Calculated volume per atom and density for crystals of space group C2/m

In this section we compare 16 crystals of space group C2/m. With MACE-MPA-0 in MACE 0.3.16, we calculate their volume per atom and density, which the table lists. The column for mean atomic mass needs no calculation, since the formula alone determines it.

```
crystal      mean atomic mass (u)  volume per atom (Å³)  density (g/cm³)
Pb8TeSe7                   146.12                 30.88            7.858
SiGe7                       67.06                 22.91            4.860
HfTi2                       91.41                 18.82            8.064
ScHf3Al2Ga2                 96.73                 18.52            8.674
Au4Pd                      178.86                 17.45           17.023
Ta6O                       157.39                 16.68           15.668
Al6FeMo                     39.21                 14.06            4.630
CoPt                       127.01                 13.48           15.645
Zr2CN                       52.12                 12.69            6.818
YSc3In2N6                   44.79                 12.55            5.926
ZnCd2O3                     56.37                 12.45            7.517
Al2Fe2Co                    44.92                 12.21            6.106
Si3C2                       21.66                 11.84            3.037
NiCu4                       62.58                 11.76            8.832
MnCo2Ni3                    58.15                 11.32            8.527
Sc2Al3GaN6                  27.05                  9.85            4.558
```

The volume per atom ranges from 9.85 Å³ for Sc2Al3GaN6 up to 30.88 Å³ for Pb8TeSe7. Crystals with a higher mean atomic mass tend to have a larger volume per atom as well. Compared with Al6FeMo, NiCu4 goes against the trend. It has a higher mean atomic mass, 62.58 u instead of 39.21 u, and still its volume per atom of 11.76 Å³ is smaller than the 14.06 Å³ of Al6FeMo.